## Comparison of crystals of three elements by elastic constant C44 and shear modulus

Below are the elastic constant C44 and shear modulus of 11 crystals of three elements, obtained from MACE-MPA-0 calculations in MACE 0.3.16. The mean atomic mass is independent of the calculations, being determined by the formula.

```
crystal               C44 (GPa)  mean atomic mass (u)  shear modulus (GPa)
YAgO2 (P-6m2)              28.2                  57.2                 18.9
CaFe2Se4 (spinel)          25.6                  66.8                 13.8
Hf2FePt3 (R-3m)            69.9                 166.3                 87.4
NaLaBi (I4/mmm)            11.9                 123.6                 12.9
Cd2Bi2O7 (Fd-3m)           49.7                  68.6                 52.7
Fe3GeSn (R3m)              37.5                  71.8                 43.0
HfNb5N6 (P-31m)           135.1                  60.6                148.3
AlCo4W (F-43m)            100.5                  74.4                 83.8
AlGa2Sb3 (I-4m2)           35.1                  88.6                 25.6
YPtBi (half-Heusler)       33.4                 164.3                 34.7
ZnAl4Ni (I422)             35.5                  38.7                 41.7
```

The elastic constant C44 ranges from 11.9 GPa for NaLaBi to 135.1 GPa for HfNb5N6. Crystals with a higher shear modulus tend to have a higher elastic constant C44 as well. The trend does not hold for Hf2FePt3 relative to AlCo4W. The shear modulus is higher for Hf2FePt3 (87.4 GPa) than for AlCo4W (83.8 GPa), while the elastic constant C44 is lower for Hf2FePt3 (69.9 GPa) than for AlCo4W (100.5 GPa).